Here we compare 10 sheets that contain selenium by their band gap, electron affinity and ionisation energy. The values are not measured but calculated, with HSE03 in VASP 6.6.1. All structures had first been relaxed with PBEsol, and the calculations were then done on them.

```
crystal      band gap (eV)  electron affinity (eV)  ionisation energy (eV)
Sc2SeS2                2.0                    4.85                     6.9
PtSe2                  1.8                    4.22                     6.1
ZrHf2SeS5              1.6                    5.02                     6.6
Zr3Se2S4               1.4                    5.08                     6.5
Zr2Hf4Se7S5            1.2                    5.00                     6.2
BiSbTeSe2              1.2                    4.64                     5.8
Hf2Se3S                1.0                    4.96                     6.0
ZrHf2Se6               0.9                    4.93                     5.9
ZrSe2                  0.9                    5.03                     5.9
Zr2TeSeS2              0.6                    5.00                     5.6
```

The ionisation energy ranges from 5.6 eV for Zr2TeSeS2 to 6.9 eV for Sc2SeS2. As a rule, though not always, the crystals whose ionisation energy is higher are also those whose band gap is larger. Not every pair fits, however. For Zr3Se2S4 and PtSe2 the ionisation energy is 6.5 eV and 6.1 eV, and the band gap is 1.4 eV and 1.8 eV, so the higher ionisation energy here goes with the smaller band gap. The 6 crystals that contain sulfur have a mean ionisation energy of 6.3 eV, the others one of 5.9 eV.